Computed minimum direct gap and mean nearest-neighbour distance of crystals that contain caesium

This table gives the minimum direct gap and mean nearest-neighbour distance of 10 crystals that contain caesium. The values come from PW91 calculations run in GPAW 26.7.0. No calculation was needed for the mean atomic mass. The formula determines it.

| crystal | structure | minimum direct gap (eV) | mean nearest-neighbour distance (Å) | mean atomic mass (u) |
|---|---|---|---|---|
| CsCl | CsCl type | 5.1 | 3.6238 | 84 |
| CsBr | CsCl type | 4.3 | 3.7919 | 106 |
| CsAlO2 | Fd-3m | 4.3 | 2.1861 | 48 |
| Cs2HfCl6 | Fm-3m | 4.2 | 2.7625 | 73 |
| CsI | CsCl type | 3.8 | 4.0326 | 130 |
| CsLi3S2 | P-3m1 | 2.9 | 2.5200 | 36 |
| CsH | CsCl type | 2.7 | 3.3185 | 67 |
| Cs2SnCl6 | Fm-3m | 2.7 | 2.7660 | 66 |
| Cs2GeCl6 | Fm-3m | 2.2 | 2.6498 | 61 |
| Cs2PbCl6 | Fm-3m | 1.4 | 2.8461 | 76 |

The largest mean nearest-neighbour distance in the table belongs to CsI, at 4.0326 Å. The smallest belongs to CsAlO2, at 2.1861 Å. A larger mean nearest-neighbour distance tends to go with a higher mean atomic mass. The rule does not hold for every pair.

CsLi3S2 and CsAlO2 form an exception. The mean nearest-neighbour distance of CsLi3S2 is 2.5200 Å, against 2.1861 Å for CsAlO2. The mean atomic mass of CsLi3S2 is 36 u, which is lower than the 48 u of CsAlO2. Consider the series Cs2GeCl6 2.6498 Å, Cs2SnCl6 2.7660 Å, Cs2PbCl6 2.8461 Å. One element moves down its group, and the mean nearest-neighbour distance rises at every step.